Calculated degree of spin polarisation near the Fermi level, maximum atomic spin moment and density of states near the Fermi level for crystals of three elements

The table below lists the degree of spin polarisation near the Fermi level, maximum atomic spin moment and density of states near the Fermi level of 8 crystals of three elements, all calculated with PBE in GPAW 26.7.0. Before these calculations, the crystal structures had been relaxed with PBEsol.

| crystal | structure | degree of spin polarisation (%) | max. spin moment of an atom (μB) | DOS within 0.2 eV of the Fermi level (states/eV per atom) |
|---|---|---|---|---|
| CaMn2Te3 | P-3m1 | 10.24 | 4.165 | 0.32 |
| Fe2Co3Pt3 | P4mm | 39.49 | 2.876 | 0.78 |
| Li6FePb2 | P-62m | 64.78 | 2.722 | 0.78 |
| FeCoPt | P3m1 | 65.40 | 2.703 | 1.16 |
| MnFe2Si | Heusler | 98.43 | 2.355 | 1.00 |
| Mn3CoB4 | Pm | 17.60 | 1.759 | 0.54 |
| In2Co3Ni | Amm2 | 65.72 | 1.480 | 1.31 |
| CeAlSi | I4_1md | 72.24 | 0.650 | 2.03 |

Crystals with a higher density of states near the Fermi level tend to have a higher degree of spin polarisation near the Fermi level as well, though not in every case. An example that goes the other way: the density of states near the Fermi level of In2Co3Ni (1.31 states/eV per atom) is higher than that of MnFe2Si (1.00 states/eV per atom), and still In2Co3Ni has a lower degree of spin polarisation near the Fermi level, 65.72 % compared with 98.43 %.

The density of states near the Fermi level spans from 0.32 states/eV per atom for CaMn2Te3 up to 2.03 states/eV per atom for CeAlSi. If you split the table, the 3 crystals that contain manganese come to a mean density of states near the Fermi level of 0.62 states/eV per atom, compared with 1.21 states/eV per atom for the rest.